We calculate the density and mean nearest-neighbour distance of 15 crystals of two elements with SevenNet-0 in SevenNet 0.13.0 and collect the values in the table below. Unlike the other columns, the mean atomic mass follows directly from the formula.

```
crystal    structure  density (g/cm³)  mean atomic mass (u)  mean nearest-neighbour distance (Å)
LaMg3          Fm-3m              3.3                    53                               3.2438
InAu3     Cu3Au type             15.4                   176                               2.9979
HfMo2    cubic Laves             11.3                   123                               2.8363
HfRh3     Cu3Au type             13.1                   122                               2.7967
Re7W            Pmmm             20.4                   186                               2.7625
V3Sb           Pm-3n              7.6                    69                               2.5366
CoNi2      CdI2 type              9.0                    59                               2.4807
Ir2Se3          Pbcn             11.1                   124                               2.4735
Ni3Se4          C2/m              6.9                    70                               2.4188
SiGe            Ama2              3.8                    50                               2.3975
V3Co           Pm-3n              7.0                    53                               2.3910
CaH2        fluorite              1.8                    14                               2.3412
Y2O3          P6/mmm              4.0                    45                               2.3079
TiC         P6_3/mmc              4.1                    30                               2.0860
SiC             R-3m              3.1                    20                               1.7290
```

Of all entries, LaMg3 reaches the largest mean nearest-neighbour distance (3.2438 Å), while SiC stays at the smallest (1.7290 Å). In most pairs of crystals, the one with the higher mean atomic mass also has the larger mean nearest-neighbour distance. Ir2Se3 and LaMg3 go against this tendency: Ir2Se3 has the higher mean atomic mass (124 u against 53 u), yet its mean nearest-neighbour distance is smaller (2.4735 Å against 3.2438 Å).